### The density and mean nearest-neighbour distance of crystals of space group P6_3/mmc that contain tellurium

This step of the workflow collects the density and mean nearest-neighbour distance of 9 crystals of space group P6_3/mmc that contain tellurium, each calculated with PBE using GPAW.

```
crystal,density (g/cm³),mean nearest-neighbour distance (Å)
CdTe,5.73,2.8360
NaLiTe2,3.98,2.9792
BaTiTe3,5.83,2.9935
ZrPbTe3,6.95,3.0666
SrZrTe3,5.53,3.0898
RbLiTe2,3.72,3.0902
CaTe,3.46,3.1280
CsLiTe2,3.94,3.1300
Na2Te,3.39,3.1840
```

As a general tendency, the density and the mean nearest-neighbour distance move in opposite directions: crystals whose density is higher usually have a smaller mean nearest-neighbour distance. CdTe and ZrPbTe3 are one counterexample. The density of ZrPbTe3 (6.95 g/cm³) is higher than that of CdTe (5.73 g/cm³), but the mean nearest-neighbour distance of ZrPbTe3 (3.0666 Å) is larger than that of CdTe (2.8360 Å). Among the crystals, 3 contain lithium. Their mean density is 3.88 g/cm³, compared with 5.15 g/cm³ for the remaining ones. The two ends of the density column are ZrPbTe3, whose value of 6.95 g/cm³ is the highest, and Na2Te, whose value of 3.39 g/cm³ is the lowest.